## Calculated formation energy and density of states near the Fermi level: crystals of two elements

Calculations with PBEsol in Quantum ESPRESSO 7.5 gave formation energy and density of states near the Fermi level for 9 crystals of two elements. The table collects the results. The column of mean atomic mass needs no calculation. The formula fixes it.

| crystal | formation energy (eV/atom) | DOS within 0.2 eV of the Fermi level (states/eV per atom) | mean atomic mass (u) |
|---|---|---|---|
| AlSi3 (P-6m2) | 0.283 | 0.4 | 28 |
| MnS2 (Pnnm) | -0.715 | 0.3 | 40 |
| PdF2 (P4_2/mnm) | -1.016 | 0.8 | 48 |
| Al3Mo2 (Fmmm) | -0.004 | 0.4 | 55 |
| NiCu5 (Cmmm) | 0.003 | 0.4 | 63 |
| CoSb (NiAs type) | -0.189 | 0.6 | 90 |
| BaGe2 (I4_1/amd) | -0.557 | 0.4 | 94 |
| PtSi (Pnma) | -0.734 | 0.2 | 112 |
| PtMo3 (Pm-3n) | -0.135 | 1.0 | 121 |

In this table the density of states near the Fermi level and the mean atomic mass show no clear relation. The density of states near the Fermi level is highest for PtMo3 (1.0 states/eV per atom). It is lowest for PtSi (0.2 states/eV per atom).